### Calculated surface energy and mean nearest-neighbour distance of films that contain silicon

The following table summarises surface energy and mean nearest-neighbour distance for 10 films that contain silicon. The values were computed in MACE 0.3.16 at the MACE-MPA-0 level.

| crystal | crystal structure | film | surface energy (J/m²) | mean nearest-neighbour distance (Å) |
|---|---|---|---|---|
| CoMoSi(100) | Pnma | 9.1 Å | 3.2 | 2.3270 |
| NbW2Si6(110) | C2/m | 8.6 Å | 2.2 | 2.5196 |
| BeOs2Si(110) | Heusler | 8.1 Å | 2.2 | 2.4518 |
| HfSi2(100) | Cmcm | 9.1 Å | 2.1 | 2.5246 |
| Ta2CrSi6(001) | C222 | 6.5 Å | 1.9 | 2.5470 |
| NiPdSi2(010) | Pmn2_1 | 5.4 Å | 1.5 | 2.3398 |
| CoNi2Si6(100) | Immm | 5.7 Å | 1.4 | 2.3096 |
| Si2GeC(010) | Cm | 5.2 Å | 1.1 | 2.0029 |
| SiGeO4(010) | Cmmm | 15.3 Å | 1.0 | 1.8202 |
| SiGe2C3(010) | Cm | 6.4 Å | 0.8 | 1.7184 |

Of the crystals listed, CoMoSi(100) has the highest surface energy, at 3.2 J/m², and SiGe2C3(010) the lowest, at 0.8 J/m². The surface energy and the mean nearest-neighbour distance tend to rise together, with a higher surface energy usually accompanied by a larger mean nearest-neighbour distance. One departure from this is found for CoMoSi(100) compared with Ta2CrSi6(001). The surface energy is higher for CoMoSi(100) (3.2 J/m² against 1.9 J/m²), but the mean nearest-neighbour distance is smaller (2.3270 Å against 2.5470 Å). The 3 crystals that contain germanium have a mean surface energy of 1.0 J/m², the others one of 2.1 J/m².